Computed density, elastic constant C12, elastic constant C44 and shear modulus of crystals of two elements

I ran SevenNet-0 calculations in SevenNet 0.13.0 for 10 crystals of two elements, and the table gives the resulting density, elastic constant C12, elastic constant C44 and shear modulus.

```
crystal     structure  density (g/cm³)  C12 (GPa)  C44 (GPa)  shear modulus (GPa)
InAs      zinc blende             5.31         31       18.2                16.30
In2Au    antifluorite             9.46         40        7.9                 8.59
BaF2         fluorite             4.71         45       26.4                26.28
NiSb3            Im-3             7.17         61       12.3                15.73
SnO2         fluorite             7.35         73       20.7                58.56
W3Sb7           Im-3m            10.42        105       35.6                30.57
PdPt           P4/mmm            16.09        106       70.0                46.32
HfC         rock salt            12.58        115      120.8               151.91
Nb2C        CdI2 type             7.64        151       39.3                60.22
IrO2           rutile            11.29        217       59.0                65.95
```

The highest density in the table belongs to PdPt (16.09 g/cm³), and the lowest to BaF2 (4.71 g/cm³). As a rule, though not without exceptions, a higher density goes together with a higher elastic constant C44 in this table. An exception is In2Au: its density (9.46 g/cm³) is higher than that of BaF2 (4.71 g/cm³), yet its elastic constant C44 (7.9 GPa) is lower than that of BaF2 (26.4 GPa).